The band gaps given here for 6 crystals of space group P-43m that contain sulfur were obtained by calculation, with LDA as the method and Quantum ESPRESSO as the code. A prior relaxation with PBEsol provided the crystal structures on which these calculations are based. No calculation is needed for the mean atomic mass, since it follows from the formula alone.

| crystal | band gap (eV) | mean atomic mass (u) |
|---|---|---|
| Mg4Se3S | 2.5 | 45.8 |
| Mg3CdS4 | 2.5 | 39.2 |
| Zn4Se3S | 1.2 | 66.3 |
| Mn4Se3S | 0.0 | 61.1 |
| Hg4Se3S | 0.0 | 133.9 |
| ZnCd3S4 | 1.0 | 66.4 |

The two properties tend to move in opposite directions: where the mean atomic mass is higher, the band gap is usually smaller. Not every pair fits the tendency. The mean atomic mass of ZnCd3S4 (66.4 u) is higher than that of Mn4Se3S (61.1 u), but the band gap of ZnCd3S4, 1.0 eV, is larger than the 0.0 eV found for Mn4Se3S.